Listed below are ionisation energy, minimum direct gap and electron affinity of 11 films that contain beryllium. All values were calculated with PBEsol using VASP 6.6.1.

```
crystal                crystal structure                     film  ionisation energy (eV)  minimum direct gap (eV)  electron affinity (eV)
Be3Te2O(110)                           –   12 Å, O at the surface                     4.6                      0.6                   3.942
Mg2BeSi3N6(110)                        –  10 Å, Be at the surface                     6.3                      2.8                   3.575
ZnBeO2(110)                        I-42d                    4.5 Å                     6.3                      2.9                   3.535
MgBeHgS3(11-20)                     P3m1                    7.7 Å                     5.8                      2.0                   3.874
Mg3BeSi2(111)                          –  15 Å, Be at the surface                     4.8                      0.9                   4.588
ZnBe3Cd2Te3Se3(10-10)               P31m                   12.2 Å                     5.4                      1.7                   3.732
BeF2(10-11)                       P6_222                   13.3 Å                     8.8                      6.1                   2.762
BeSiAs2(110)                       I-42d                   15.1 Å                     5.1                      1.0                   4.842
MgBeO2(11-20)                       P3m1                   13.5 Å                     5.2                      3.5                   1.728
Be2Cd3TeS4(100)                    I-4m2                    7.7 Å                     4.4                      0.7                   3.777
BeSnP2(110)                        I-42d                    7.6 Å                     5.3                      1.0                   4.643
```

Of all entries, BeSiAs2(110) has the largest electron affinity (4.842 eV) and MgBeO2(11-20) the smallest (1.728 eV). Where the electron affinity is larger, the minimum direct gap is mostly smaller. BeSiAs2(110) and Be3Te2O(110) go against this tendency. The electron affinity of BeSiAs2(110) is 4.842 eV and that of Be3Te2O(110) is 3.942 eV, but the minimum direct gap of BeSiAs2(110), 1.0 eV, is larger than that of Be3Te2O(110), 0.6 eV.